## Computed values for crystals that contain aluminium: shear modulus, longitudinal speed of sound, maximum zone-centre phonon frequency without LO shift and Debye temperature

The table below lists the shear modulus, longitudinal speed of sound, maximum zone-centre phonon frequency without LO shift and Debye temperature of 17 crystals that contain aluminium, all calculated with PET-OMat-S in UPET.

| crystal | shear modulus (GPa) | longitudinal speed of sound (km/s) | max. phonon at Γ, no LO shift (cm⁻¹) | elastic Debye temperature (K) |
|---|---|---|---|---|
| Al3In3P2N4 (Cm) | 42 | 5.9 | 706.1 | 394.1 |
| Al3NiPtIr (P4mm) | 68 | 5.1 | 377.5 | 353.1 |
| Al7As5P2 (R3m) | 41 | 6.2 | 438.7 | 415.8 |
| AlCoPt2 (R3m) | 74 | 4.5 | 360.4 | 317.2 |
| HfTiTaAl9 (Fmm2) | 84 | 6.4 | 355.8 | 507.6 |
| Y4Sc3AlN8 (P2/m) | 111 | 7.9 | 608.5 | 657.6 |
| Al2NiPt (P2_1) | 78 | 5.4 | 374.8 | 400.5 |
| Al4NiCu3 (R3) | 24 | 5.3 | 355.1 | 293.8 |
| AlIn2AsN4 (Pm) | 40 | 5.4 | 746.9 | 369.7 |
| Al3Sn (Cmmm) | 23 | 4.6 | 241.2 | 288.0 |
| TiNbAl3RhRu4 (Amm2) | 101 | 6.3 | 331.1 | 473.7 |
| Mn2Al3Co (P4/mmm) | 92 | 7.1 | 365.3 | 580.8 |
| AlCu3Pt4 (I4/mmm) | 62 | 4.3 | 297.5 | 284.0 |
| Sc2AlN3 (Immm) | 146 | 9.9 | 612.9 | 891.3 |
| AlW4S8 (F-43m) | 41 | 4.5 | 431.2 | 301.6 |
| AlRu (CsCl type) | 96 | 6.4 | 305.3 | 487.0 |
| Al2GaP2N (Imm2) | 57 | 7.4 | 513.1 | 540.5 |

The highest longitudinal speed of sound in the table belongs to Sc2AlN3 (9.9 km/s), the lowest to AlCu3Pt4 (4.3 km/s). Crystals with a higher Debye temperature tend to have a higher longitudinal speed of sound as well, though the rule is not without exceptions.

AlCoPt2 is an exception: its Debye temperature is higher than that of Al4NiCu3 (317.2 K against 293.8 K), yet its longitudinal speed of sound is lower, 4.5 km/s against 5.3 km/s. It is useful to split the table. The 5 crystals that contain nitrogen average 7.3 km/s in longitudinal speed of sound, while the others average 5.5 km/s.